### Table of mean nearest-neighbour distance and minimum optical phonon frequency for crystals of two elements

Using the unnamed code with PBE, I obtained the mean nearest-neighbour distance and minimum optical phonon frequency of 6 crystals of two elements, listed in the table below. The column with the mean atomic mass is determined by the formula of each crystal rather than by the calculations.

```
crystal,structure,mean nearest-neighbour distance (Å),mean atomic mass (u),min. optical phonon at Γ (cm⁻¹)
Ca3Hg2,P4/mbm,3.2492,104.28,45
MgCd3,P6_3/mmc,3.1335,90.38,52
HfMo2,cubic Laves,2.8308,123.46,138
AlAg,Pmmn,2.7175,67.43,91
NiO,P4_2/mmc,1.8894,37.35,209
Li3Mg,P6_3/mmc,3.0404,11.28,66
```

NiO has the highest minimum optical phonon frequency in the table, at 209 cm⁻¹, while the lowest minimum optical phonon frequency, 45 cm⁻¹, belongs to Ca3Hg2. Looking at the minimum optical phonon frequencies and mean nearest-neighbour distances together, a higher minimum optical phonon frequency is mostly accompanied by a smaller mean nearest-neighbour distance. The tendency does not hold for HfMo2 and AlAg. The minimum optical phonon frequency of HfMo2 is higher (138 cm⁻¹, against 91 cm⁻¹ for AlAg). Its mean nearest-neighbour distance is larger (2.8308 Å, against 2.7175 Å).